The table below gives the effective electron mass and mean nearest-neighbour distance of 12 crystals of space group Cm, as calculated with PBEsol in VASP 6.6.1.

| crystal | electron mass (mₑ) | mean nearest-neighbour distance (Å) |
|---|---|---|
| Ga2B3N5 | 0.44 | 1.6370 |
| Al2InBN4 | 0.27 | 1.7631 |
| Ga3InO6 | 0.21 | 1.8811 |
| Zn2Al3InO8 | 0.29 | 1.8870 |
| Zr2TiGeO8 | 1.63 | 1.8910 |
| ScAl7N8 | 0.31 | 1.8983 |
| LaLuTaAsO8 | 0.99 | 1.9412 |
| Zn2SO | 0.16 | 2.0632 |
| Al2AsN | 0.19 | 2.0809 |
| Ga5As3P2 | 0.06 | 2.3925 |
| Al2Ga2SbAs2P | 0.09 | 2.4332 |
| Mg2ZnCd2Se2S3 | 0.16 | 2.4430 |

- Taken as a whole, the table shows a smaller effective electron mass for crystals whose mean nearest-neighbour distance is larger.
- Compare LaLuTaAsO8 and Al2InBN4: the mean nearest-neighbour distance is larger for LaLuTaAsO8 (1.9412 Å against 1.7631 Å), whereas the effective electron mass of LaLuTaAsO8 is larger (0.99 mₑ against 0.27 mₑ). This does not follow the tendency.
- The same irregularity appears in the comparison of ScAl7N8 with Ga3InO6. Here the mean nearest-neighbour distance of ScAl7N8 (1.8983 Å) is larger than that of Ga3InO6 (1.8811 Å), and yet the effective electron mass of ScAl7N8 is larger, 0.31 mₑ against 0.21 mₑ.